**Computed effective electron mass and band gap of selected crystals of space group Cm that contain nitrogen**

Below are the effective electron mass and band gap of 13 crystals of space group Cm that contain nitrogen. They were calculated, not measured. The method was PBE, and the program was SIESTA. Each crystal structure was first relaxed with PBEsol. The present values were calculated afterwards.

```
crystal     electron mass (mₑ)  band gap (eV)
Hf2Si3GeN8               0.357           1.75
InB5N6                   0.538           0.66
Y2ScAlGaN5               0.373           0.99
AlInB4N6                 1.203           3.06
HfTiPb2N4                0.439           1.97
Al5Ga3N8                 0.275           3.38
Sc2AlGaN4                0.398           0.97
YAl4GaN6                 0.271           2.86
Hf2SiGe3N8               0.184           1.19
Al5B3N8                  0.758           4.27
Al5In3N8                 0.229           1.81
Al2InB3N6                0.501           2.60
Al4InBN6                 0.343           2.70
```

Sorting the crystals by band gap does not put them in any clear order of effective electron mass. The 9 crystals that contain aluminium have a mean band gap of 2.52 eV. The others have a mean of 1.39 eV. Al5B3N8 has the largest band gap of the table, 4.27 eV. InB5N6 has the smallest, 0.66 eV.